Calculated maximum atomic spin moment and gap between filled and empty levels of point defects in crystals that contain fluorine

Calculations with HSE06@PBE in GPAW gave the maximum atomic spin moment and gap between filled and empty levels of the 7 point defects in crystals that contain fluorine in this table. Structures: relaxed with PBEsol before the calculations reported here.

| crystal | crystal structure | defect | max. spin moment of an atom (μB) | gap between filled and empty levels (eV) |
|---|---|---|---|---|
| MgF2 | rutile | 12.5% O, −2.4% biaxial strain in the (001) plane | 0.510 | 3.865 |
| MgCdF4 | Cmmm | 25% O, +1.5% biaxial strain in the (010) plane | 0.521 | 3.215 |
| RbBF4 | Cmcm | F vacancy (site 2 of 2), cell of 35 atoms | 0.128 | 2.801 |
| K2AlF5 | P4/mmm | Hg-doped, cell of 32 atoms | 0.306 | 2.156 |
| Sr3CaHF7 | Amm2 | F vacancy (site 2 of 5), cell of 23 atoms | 0.032 | 1.551 |
| CaF2 | fluorite | F vacancy, cell of 23 atoms | 0.029 | 1.413 |
| NaInF4 | R-3m | Cd-doped, cell of 24 atoms | 0.174 | 1.004 |

Crystals with a larger maximum atomic spin moment mostly have a larger gap between filled and empty levels. Compare Cd-doped NaInF4 and the F vacancy in Sr3CaHF7: Cd-doped NaInF4 has the larger maximum atomic spin moment (0.174 μB, 0.032 μB), but the smaller gap between filled and empty levels (1.004 eV, 1.551 eV). At 3.865 eV, the gap between filled and empty levels of MgF2 with 12.5% O is the largest. At 1.004 eV, that of Cd-doped NaInF4 is the smallest.